For 11 selenium vacancies, the table gives the gap between filled and empty levels and maximum shift of a host atom as calculated with r2SCAN+D3(BJ) in GPAW.

```
crystal      crystal structure                                       defect  gap between filled and empty levels (eV)  max. shift of a host atom (Å)
HfSnSe4                  P-3m1  Se vacancy (next to 3 Sn), cell of 23 atoms                                     0.430                          0.588
Ga2TeSe                 P6_3mc                 Se vacancy, cell of 31 atoms                                     0.323                          0.530
SiSe2                     Ibam                 Se vacancy, cell of 35 atoms                                     1.979                          0.349
GeSn2Se6                 P-31m                 Se vacancy, cell of 26 atoms                                     0.000                          0.313
HfSeS                       Cm   Se vacancy (site 3 of 3), cell of 26 atoms                                     0.000                          0.308
In4Se3S                   P3m1   Se vacancy (site 1 of 3), cell of 31 atoms                                     0.638                          0.261
Ga4Se3S                   P3m1   Se vacancy (site 1 of 3), cell of 31 atoms                                     0.505                          0.192
Bi3SbTe4Se2                R3m   Se vacancy (site 2 of 2), cell of 29 atoms                                     0.307                          0.154
W2Se3S                    C2/m   Se vacancy (site 3 of 3), cell of 23 atoms                                     0.502                          0.090
W2SeS3                   P-3m1                 Se vacancy, cell of 35 atoms                                     0.401                          0.076
WMoSe2S2                  P3m1   Se vacancy (site 3 of 4), cell of 35 atoms                                     0.045                          0.049
```

The maximum shift of a host atom ranges from 0.049 Å for the Se vacancy in WMoSe2S2 to 0.588 Å for the Se vacancy in HfSnSe4. No clear trend connects maximum shift of a host atom with gap between filled and empty levels in this table. The maximum shift of a host atom averages 0.072 Å among the 3 crystals that contain tungsten and 0.337 Å among the rest.